### Volume per atom and formation energy of crystals of three elements

For this exercise I calculated the volume per atom and formation energy of 12 crystals of three elements with SevenNet-l3i5, running SevenNet, and collected the results in the table below. The formula alone fixes the mean atomic mass, so this column does not depend on the calculations.

| crystal | volume per atom (Å³) | mean atomic mass (u) | formation energy (eV/atom) |
|---|---|---|---|
| SiGeO4 (Pmn2_1) | 8.836 | 27.5 | −2.08 |
| AlBN2 (Cm) | 9.182 | 16.5 | −1.06 |
| Mg2ZnO3 (Immm) | 9.840 | 27.0 | −2.24 |
| TiRuO3 (R3c) | 10.432 | 39.4 | −1.89 |
| Ni2PdSi3 (P4mm) | 12.424 | 51.3 | −0.45 |
| Al4CuRu (P2_1/m) | 16.021 | 45.4 | −0.33 |
| Ni2TeS (P-6m2) | 16.044 | 69.3 | −0.16 |
| YFeCo (Imma) | 16.099 | 67.9 | −0.20 |
| BaCu2O2 (I4_1/amd) | 17.024 | 59.3 | −1.34 |
| TlMo3Te3 (P6_3/m) | 27.224 | 125.0 | −0.33 |
| SrLiAl (P6_3/mmc) | 28.346 | 40.5 | −0.06 |
| ZrSn3O8 (Fmm2) | 31.198 | 47.9 | −1.72 |

The largest volume per atom in the table belongs to ZrSn3O8 (31.198 Å³), the smallest to SiGeO4 (8.836 Å³). As a rule, where the mean atomic mass is higher, the volume per atom is larger too. Among the exceptions I count Ni2TeS and SrLiAl. Here the crystal with the higher mean atomic mass, Ni2TeS (69.3 u against 40.5 u), has the smaller volume per atom (16.044 Å³ against 28.346 Å³).